## Comparing crystals that contain selenium by band gap and mean nearest-neighbour distance

The table below lists the band gap and mean nearest-neighbour distance of 7 crystals that contain selenium, all calculated with vdW-DF-cx in Quantum ESPRESSO.

| crystal | band gap (eV) | mean nearest-neighbour distance (Å) |
|---|---|---|
| Cs2GaInSe4 (I-42m) | 1.84 | 2.7389 |
| GaInTl2Se4 (I-42m) | 0.44 | 2.6950 |
| HgSe (zinc blende) | 0.00 | 2.6698 |
| In2SeS (R3m) | 0.56 | 2.5908 |
| WSeS (R3m) | 0.90 | 2.4521 |
| Al2SeS (R3m) | 1.29 | 2.3884 |
| CuBSe2 (I-42d) | 1.40 | 2.1542 |

Of all the crystals here, Cs2GaInSe4 has the largest mean nearest-neighbour distance, at 2.7389 Å, and CuBSe2 the smallest mean nearest-neighbour distance, at 2.1542 Å. As far as this table goes, the band gap and the mean nearest-neighbour distance seem to be unrelated.